The table lists the Debye temperature, elastic constant C33, elastic constant C11 and lattice parameter a of 10 crystals of space group I-42m that contain arsenic, calculated with PBEsol in the unnamed plane-wave code.

| crystal | elastic Debye temperature (K) | C33 (GPa) | C11 (GPa) | a (Å) |
|---|---|---|---|---|
| In4SbAsP2 | 245.44 | 79.96 | 80 | 6.09 |
| KNa2AsO4 | 346.39 | 41.00 | 100 | 5.73 |
| Cu2AgAsSe4 | 220.49 | 77.86 | 86 | 5.72 |
| Al4SbAsP2 | 399.93 | 107.43 | 109 | 5.69 |
| Ga4SbAsP2 | 346.76 | 111.68 | 111 | 5.66 |
| ZnAl2SiAs4 | 370.70 | 110.84 | 111 | 5.63 |
| ZnGa2SiAs4 | 348.19 | 110.87 | 113 | 5.62 |
| BeAl2SiAs4 | 415.46 | 125.18 | 117 | 5.49 |
| KLi2AsO4 | 455.03 | 71.39 | 113 | 5.29 |
| Cu3AsS4 | 345.40 | 111.32 | 113 | 5.23 |

Of the crystals listed, In4SbAsP2 has the largest lattice parameter a (6.09 Å) and Cu3AsS4 the smallest (5.23 Å). In general, the elastic constant C11 is lower where the lattice parameter a is larger. Although BeAl2SiAs4 has a larger lattice parameter a than Cu3AsS4 (5.49 Å and 5.23 Å), its elastic constant C11 of 117 GPa is higher than the 113 GPa of Cu3AsS4. Averaged over the 3 crystals that contain phosphorus, the lattice parameter a is 5.81 Å. Over the other crystals it is 5.53 Å. Cu2AgAsSe4 and Al4SbAsP2 differ little in lattice parameter a, 5.72 Å compared with 5.69 Å, but considerably in elastic constant C11, 86 GPa compared with 109 GPa.